Using GPAW 26.7.0 at the PBE level, we calculated the minimum direct gaps of 7 crystals that contain titanium. The values are listed below. Each crystal structure was first relaxed with PBEsol, and the calculations were then performed on the relaxed structures. Unlike the other columns, the mean atomic mass was not calculated. It is fixed by the formula of each crystal.

| crystal | structure | mean atomic mass (u) | minimum direct gap (eV) |
|---|---|---|---|
| HfTiGe2O8 | I-4 | 41.63 | 2.7 |
| Mg2ZrTiO6 | P4/mmm | 28.37 | 1.0 |
| TiZnBr6 | R-3 | 74.08 | 1.2 |
| HfTiPb2O6 | Pmm2 | 73.68 | 2.4 |
| Rb4TiSe4 | P-43m | 78.40 | 2.3 |
| TiSnPb2O6 | Amm2 | 67.70 | 2.2 |
| KYTi2O6 | Amm2 | 31.97 | 2.8 |

In this table there is no clear relation between the minimum direct gap and the mean atomic mass. The minimum direct gap ranges from 1.0 eV for Mg2ZrTiO6 to 2.8 eV for KYTi2O6.